Change in volume per atom and substitution energy of indium-doped crystals

The table below gives the calculated change in volume per atom and substitution energy of 11 indium-doped crystals, obtained with r2SCAN in VASP 6.6.1.

```
crystal     crystal structure                      defect  change in volume (%)  substitution energy (eV)
Si3Ge3SnC                Pmm2  In-doped, cell of 32 atoms                 −1.32                      −0.2
MgSnAsP            I2_12_12_1  In-doped, cell of 32 atoms                  0.06                       0.5
BaCd11               I4_1/amd  In-doped, cell of 24 atoms                  0.82                       0.2
Zn3Cd2Se4S                R3m  In-doped, cell of 40 atoms                  0.96                       1.2
AlGa2As3               P6_3mc  In-doped, cell of 36 atoms                  1.26                       0.2
Cd5HgS6                    Pm  In-doped, cell of 24 atoms                  1.43                       0.7
Al2AsP                    R3m  In-doped, cell of 28 atoms                  1.54                       0.6
SiGe               I2_12_12_1  In-doped, cell of 32 atoms                  1.89                       0.9
Zn3SeS2                  P3m1  In-doped, cell of 36 atoms                  2.36                       2.0
NaLiGeTeO6                 R3  In-doped, cell of 40 atoms                  3.13                       2.8
CoSi2                fluorite  In-doped, cell of 48 atoms                  3.18                       3.9
```

Crystals with a higher substitution energy tend to have a larger change in volume per atom as well. Not every pair fits. In-doped Zn3Cd2Se4S has a substitution energy of 1.2 eV and In-doped Al2AsP one of 0.6 eV, yet the change in volume per atom of In-doped Zn3Cd2Se4S (0.96 %) is smaller than that of In-doped Al2AsP (1.54 %). In-doped CoSi2 has the highest substitution energy in the table (3.9 eV), and In-doped Si3Ge3SnC the lowest substitution energy (−0.2 eV).

Only neutral defects are considered, and atoms are exchanged with the pure elements.